Calculated transverse speed of sound, refractive index, volume per atom and Young's modulus of crystals of space group Pm-3m that contain chlorine

Listed below are the transverse speed of sound, refractive index, volume per atom and Young's modulus of 14 crystals of space group Pm-3m that contain chlorine, as calculated with PBEsol in VASP.

| crystal | transverse speed of sound (km/s) | long-wavelength refractive index | volume per atom (Å³) | Young's modulus (GPa) |
|---|---|---|---|---|
| LiAg3Cl4 | 1.435 | 2.20 | 19.702 | 29 |
| Ca3AsCl3 | 3.159 | 2.17 | 26.334 | 67 |
| Sr3PCl3 | 2.739 | 2.11 | 30.223 | 58 |
| Li4H3Cl | 4.995 | 1.94 | 11.209 | 71 |
| Li4HCl3 | 3.667 | 1.80 | 14.919 | 61 |
| Na4I3Cl | 1.688 | 1.80 | 30.435 | 25 |
| BaSr3Cl8 | 2.062 | 1.74 | 28.537 | 38 |
| NaLi3Cl4 | 3.101 | 1.70 | 17.908 | 51 |
| Na4Br3Cl | 2.055 | 1.69 | 24.943 | 33 |
| Na4HCl3 | 2.797 | 1.64 | 20.832 | 39 |
| Na4BrCl3 | 2.404 | 1.63 | 22.941 | 37 |
| K4HCl3 | 2.324 | 1.57 | 29.326 | 25 |
| Rb4BrCl3 | 1.627 | 1.56 | 36.409 | 20 |
| Li4ClF3 | 3.961 | 1.54 | 10.505 | 91 |

Of all entries, Rb4BrCl3 has the largest volume per atom (36.409 Å³) and Li4ClF3 the smallest (10.505 Å³). A larger volume per atom usually comes with a lower Young's modulus in this table, with some exceptions. Against this tendency, Sr3PCl3 has a larger volume per atom than LiAg3Cl4 (30.223 Å³ against 19.702 Å³) but a higher Young's modulus (58 GPa against 29 GPa). Likewise, Ca3AsCl3 has a larger volume per atom than NaLi3Cl4 (26.334 Å³ and 17.908 Å³, respectively), while its Young's modulus is higher than that of NaLi3Cl4 (67 GPa against 51 GPa). A single element is replaced by the next heavier one from the same group in this series, and the volume per atom grows each time: Li4HCl3 14.919 Å³, Na4HCl3 20.832 Å³, K4HCl3 29.326 Å³. For the crystals that contain lithium, 5 in number, the mean volume per atom is 14.849 Å³. The rest come to 27.776 Å³.